This table covers 8 cadmium-doped crystals. For each crystal it gives maximum atomic spin moment, distance to the site's neighbours, change in volume per atom and density of states near the Fermi level, as calculated with PBEsol in the unnamed plane-wave code.

```
crystal  crystal structure                      defect  max. spin moment of an atom (μB)  mean distance to neighbours (Å)  change in volume (%)  DOS within 0.4 eV of the Fermi level (states/eV per atom)
MnB2                P6/mmm  Cd-doped, cell of 24 atoms                             2.366                             2.38                  6.47                                                        0.3
MnTe             NiAs type  Cd-doped, cell of 36 atoms                             3.941                             2.97                  2.82                                                        0.4
Ni                     fcc  Cd-doped, cell of 27 atoms                             0.691                             2.53                  2.80                                                        1.5
LuCu2O4             I4_1/a  Cd-doped, cell of 28 atoms                             0.344                             2.18                  2.79                                                        0.3
AlNi7                Fm-3m  Cd-doped, cell of 32 atoms                             0.468                             2.54                  1.65                                                        1.3
GaFe3           Cu3Au type  Cd-doped, cell of 32 atoms                             2.383                             2.61                  1.51                                                        0.7
TaAlCo2            Heusler  Cd-doped, cell of 32 atoms                             0.951                             2.63                  0.91                                                        0.5
MnCuSb               I-4m2  Cd-doped, cell of 24 atoms                             3.761                             2.60                 −0.75                                                        0.4
```

The maximum atomic spin moment is largest for Cd-doped MnTe (3.941 μB). It is smallest for Cd-doped LuCu2O4 (0.344 μB). Where the maximum atomic spin moment is larger, the distance to the site's neighbours is usually larger too.

The tendency fails for Cd-doped MnB2 and Cd-doped AlNi7. The maximum atomic spin moment is 2.366 μB for Cd-doped MnB2 and 0.468 μB for Cd-doped AlNi7. The distance to the site's neighbours is 2.38 Å for Cd-doped MnB2 and 2.54 Å for Cd-doped AlNi7, so that of Cd-doped MnB2 is smaller. Averaged over the 3 crystals that contain manganese, the maximum atomic spin moment is 3.356 μB. Averaged over the others, it is 0.967 μB.